## Films with (111) faces that contain platinum: density of states near the Fermi level, mean nearest-neighbour distance and surface energy

We used VASP with PBEsol to calculate the density of states near the Fermi level, mean nearest-neighbour distance and surface energy of 17 films with (111) faces that contain platinum. The table shows the values.

\begin{tabular}{lrrrrr}
\hline
crystal & crystal structure & film & DOS within 0.2 eV of the Fermi level (states/eV per atom) & mean nearest-neighbour distance (Å) & surface energy (J/m²) \\
\hline
PtRu3(111) & Cu3Au type & 8.8 Å & 1.32 & 2.6044 & 2.62 \\
Fe3Pt(111) & Cu3Au type & 10.6 Å & 1.24 & 2.5758 & 2.26 \\
Co3Pt(111) & Cu3Au type & 4.2 Å & 1.04 & 2.4160 & 2.16 \\
Ni3Pt(111) & Cu3Au type & 6.2 Å & 1.84 & 2.5021 & 2.12 \\
TiPt3(111) & Cu3Au type & 4.5 Å & 1.14 & 2.5717 & 2.01 \\
VPt3(111) & Cu3Au type & 8.9 Å & 1.17 & 2.6098 & 2.01 \\
MnPt3(111) & Cu3Au type & 4.5 Å & 1.13 & 2.6930 & 1.99 \\
FePt3(111) & Cu3Au type & 6.7 Å & 1.04 & 2.6794 & 1.92 \\
Pt(111) & fcc & 6.8 Å & 2.17 & 2.7694 & 1.89 \\
ZnPt3(111) & Cu3Au type & 6.7 Å & 0.99 & 2.7041 & 1.74 \\
Cu3Pt(111) & Cu3Au type & 10.6 Å & 0.40 & 2.5702 & 1.71 \\
AgPt3(111) & Cu3Au type & 6.8 Å & 1.14 & 2.7505 & 1.61 \\
InPt3(111) & Cu3Au type & 6.9 Å & 0.94 & 2.7752 & 1.55 \\
CdPt3(111) & Cu3Au type & 4.6 Å & 1.16 & 2.7388 & 1.54 \\
Al2Pt(111) & antifluorite & 10.2 Å & 0.42 & 2.5164 & 1.30 \\
Ag3Pt(111) & Cu3Au type & 9.3 Å & 0.28 & 2.7955 & 1.19 \\
PtSn2(111) & fluorite & 3.7 Å & 0.71 & 2.7632 & 0.74 \\
\hline
\end{tabular}

- Of all entries, Pt(111) has the highest density of states near the Fermi level (2.17 states/eV per atom). Ag3Pt(111) has the lowest (0.28 states/eV per atom).
- In general, a higher density of states near the Fermi level goes with a higher surface energy, with some exceptions.
- The tendency does not hold for Pt(111) and Co3Pt(111). Although the density of states near the Fermi level of Pt(111) is higher (2.17 states/eV per atom against 1.04 states/eV per atom), its surface energy is lower (1.89 J/m² against 2.16 J/m²).